## The mean nearest-neighbour distance and surface energy of films that contain magnesium

Below are the mean nearest-neighbour distance and surface energy of 10 films that contain magnesium. All values come from calculations with PET-OMAD-S in UPET 0.3.1.

| crystal | crystal structure | film | mean nearest-neighbour distance (Å) | surface energy (J/m²) |
|---|---|---|---|---|
| MgO(001) | rock salt | 12.8 Å | 2.104 | 1.0 |
| MgS(11-20) | wurtzite | 14.1 Å | 2.411 | 0.6 |
| MgTe(10-10) | wurtzite | 8.0 Å | 2.720 | 0.3 |
| Mg2Zn2SeS3(11-20) | P3m1 | 7.9 Å | 2.332 | 0.5 |
| Mg2Pt(101) | I4/mcm | 14.7 Å | 2.656 | 1.1 |
| Mg2AsI(11-20) | R3m | 8.8 Å | 2.592 | 0.3 |
| MgZn2O3(11-20) | P3m1 | 9.6 Å | 1.924 | 1.2 |
| MgCdS2(11-20) | P3m1 | 8.1 Å | 2.419 | 0.5 |
| Mg2ZnO3(001) | C2/m | 5.7 Å | 1.981 | 1.4 |
| MgPb2(11-20) | P-6m2 | 5.2 Å | 3.082 | 0.4 |

The mean nearest-neighbour distance ranges from 1.924 Å for MgZn2O3(11-20) to 3.082 Å for MgPb2(11-20). As a tendency, a larger mean nearest-neighbour distance goes with a lower surface energy. A few crystals may depart from it. Compare Mg2Pt(101) with Mg2Zn2SeS3(11-20): the mean nearest-neighbour distance is larger for Mg2Pt(101) (2.656 Å) than for Mg2Zn2SeS3(11-20) (2.332 Å), while the surface energy of Mg2Pt(101) (1.1 J/m²) is higher than that of Mg2Zn2SeS3(11-20) (0.5 J/m²). This is an exception to the tendency.